Calculations with r2SCAN in the unnamed plane-wave code gave the volume per atom and density shown here. The set covers 15 crystals that contain tin. The mean atomic mass was not computed in these runs. It is set by the composition.

| crystal | volume per atom (Å³) | density (g/cm³) | mean atomic mass (u) |
|---|---|---|---|
| SnO2 (Cmm2) | 12.1 | 6.902 | 50.2 |
| SnO2 (Pa-3) | 11.1 | 7.544 | 50.2 |
| NaSnF3 (cubic perovskite) | 19.9 | 3.318 | 39.7 |
| SnC3 (R3m) | 11.0 | 5.842 | 38.7 |
| SnTe (zinc blende) | 46.0 | 4.445 | 123.2 |
| Si3Sn (R3m) | 23.5 | 3.581 | 50.7 |
| SnSb2 (R-3m) | 29.4 | 6.827 | 120.7 |
| SnO2 (I4/m) | 15.1 | 5.534 | 50.2 |
| MoSn (WC type) | 18.7 | 9.516 | 107.3 |
| SnO (NiAs type) | 16.3 | 6.868 | 67.4 |
| SnSeS (P3m1) | 26.0 | 4.896 | 76.6 |
| Sn2P (rutile) | 28.0 | 5.304 | 89.5 |
| SnO2 (fluorite) | 10.8 | 7.695 | 50.2 |
| Sn2O (rutile) | 21.6 | 6.479 | 84.5 |
| SnP2 (P6/mmm) | 19.9 | 5.020 | 60.2 |

A larger volume per atom usually goes with a higher mean atomic mass in this table. Si3Sn goes against this. Its volume per atom is larger than that of MoSn (23.5 Å³ against 18.7 Å³). Yet its mean atomic mass is lower (50.7 u against 107.3 u). One more exception concerns NaSnF3 and SnO2 (Cmm2). The volume per atom is 19.9 Å³ for NaSnF3 and 12.1 Å³ for SnO2 (Cmm2), so it is larger for NaSnF3. The mean atomic mass is 39.7 u for NaSnF3 and 50.2 u for SnO2 (Cmm2). So NaSnF3 has the lower mean atomic mass here as well. Group 1: the 6 crystals that contain oxygen, mean volume per atom 14.5 Å³. Group 2: all others, mean volume per atom 24.7 Å³. The volume per atom is largest for SnTe and smallest for SnO2 (fluorite). The two values are 46.0 Å³ and 10.8 Å³.